## Calculated density, formation energy and volume per atom of crystals of space group Amm2

Below you will find 18 crystals of space group Amm2, together with their density, formation energy and volume per atom. These numbers were calculated using UPET 0.3.1 and PET-MAD-S 1.6. The mean atomic mass in the table is not a result of the calculations. It follows directly from the chemical formula.

```
crystal	density (g/cm³)	formation energy (eV/atom)	mean atomic mass (u)	volume per atom (Å³)
NbTlF8	5.495	-2.77	45	13.58
CsPbIBr2	4.652	-1.50	125	44.75
Zr3TiN2	6.384	-1.41	58	15.15
Y4Mg2GeSb3	5.381	-0.92	84	25.99
Nb2CN	7.817	-0.92	53	11.25
Sr4Bi2PN	5.462	-0.86	102	30.91
ZnCd3S4	4.627	-0.86	66	23.81
Sc2Ga3InN6	6.472	-0.78	41	10.65
Y2AlIn3N6	6.876	-0.76	53	12.74
Nb2SiN	6.937	-0.61	57	13.64
Ga4As3P	5.008	-0.46	67	22.16
ZrTi2WSi8	5.648	-0.42	50	14.59
Ag5PS4Cl2	4.940	-0.42	64	21.55
AlGaIn6Te8	5.721	-0.41	113	32.77
TiTaNb5Ru7	10.575	-0.36	100	15.71
TaNb4C5	8.733	-0.34	61	11.65
Cu3SbS4	4.894	-0.26	55	18.69
Si5C	2.537	0.30	25	16.63
```

The highest density in this table is that of TiTaNb5Ru7, 10.575 g/cm³, while the lowest is that of Si5C, 2.537 g/cm³. The density and the volume per atom tend to move in opposite directions in this table, although not without exception. Compare AlGaIn6Te8 with Si5C. Although AlGaIn6Te8 has the higher density of the two (5.721 g/cm³ and 2.537 g/cm³), its volume per atom of 32.77 Å³ is larger than the 16.63 Å³ of Si5C. The mean atomic mass explains this result. For AlGaIn6Te8 it is 113 u, and for Si5C it is 25 u. As density is mean atomic mass over volume per atom, the heavier atoms of AlGaIn6Te8 make it the denser crystal, despite its larger volume per atom.